This page collects the calculated surface energy and mean nearest-neighbour distance of 16 films that contain titanium, obtained with PET-OMat-S in UPET.

| crystal | crystal structure | film | surface energy (J/m²) | mean nearest-neighbour distance (Å) |
|---|---|---|---|---|
| MgTi(110) | CsCl type | 14.1 Å | 1.0 | 2.8579 |
| YTiGe(100) | P4/nmm | 4.0 Å | 1.4 | 2.7147 |
| TiAl3(100) | I4/mmm | 5.7 Å | 1.7 | 2.6949 |
| TiGe2(001) | Fddd | 13.1 Å | 1.3 | 2.6160 |
| Ti2SiTe6(010) | C2/m | 3.6 Å | 0.2 | 2.5936 |
| Ti2Si3Ge(100) | C2 | 6.4 Å | 1.7 | 2.5659 |
| TiAl3Cu(11-20) | P3m1 | 6.2 Å | 1.3 | 2.5588 |
| TiTaSi2Ge2(110) | F222 | 8.5 Å | 2.0 | 2.5524 |
| TiIrSi2(010) | P2_1/m | 8.0 Å | 1.3 | 2.4280 |
| TiCoSi(100) | Pnma | 6.1 Å | 2.5 | 2.3085 |
| Hf2TiCN2(10-10) | P-3m1 | 11.0 Å | 2.6 | 2.1130 |
| HfTi4N5(010) | Immm | 4.3 Å | 1.2 | 2.0895 |
| TiB(001) | Pnma | 6.7 Å | 2.9 | 2.0031 |
| HfTiO4(010) | P2_12_12 | 10.1 Å | 1.1 | 1.9013 |
| TiTaO4(110) | I4_1md | 4.8 Å | 1.0 | 1.8981 |
| TiNiO3(0001) | R-3 | 9.2 Å | 1.1 | 1.8690 |

Across these crystals, surface energy and mean nearest-neighbour distance do not follow each other in any clear way. At 2.9 J/m², the surface energy of TiB(001) is the highest in the table. At 0.2 J/m², that of Ti2SiTe6(010) is the lowest.